**Net spin moment per atom, mean nearest-neighbour distance and density in crystals of space group Immm, computed values**

For 10 crystals of space group Immm, net spin moment per atom, mean nearest-neighbour distance and density were computed using PBEsol in VASP, and the results are collected below.

```
crystal      net moment per atom (μB)  mean nearest-neighbour distance (Å)  density (g/cm³)
Hf2CrN3                         0.359                                 2.15            11.84
RuSi3O8                         0.139                                 1.79             5.08
Th2MnN3                         0.000                                 2.12            11.16
Mn3P4                           0.557                                 2.36             5.53
Hf3V2N5                         0.251                                 2.13            11.44
Mg2MnSe3                        0.000                                 2.69             4.77
Mn3Fe6SiGe2                     0.751                                 2.39             8.56
Mn3C4                           0.411                                 1.73             6.67
Ti3VO8                          0.083                                 1.92             4.38
CrGe2SeS2                       0.667                                 2.59             5.09
```

The net spin moment per atom and the density do not follow each other in any clear way here.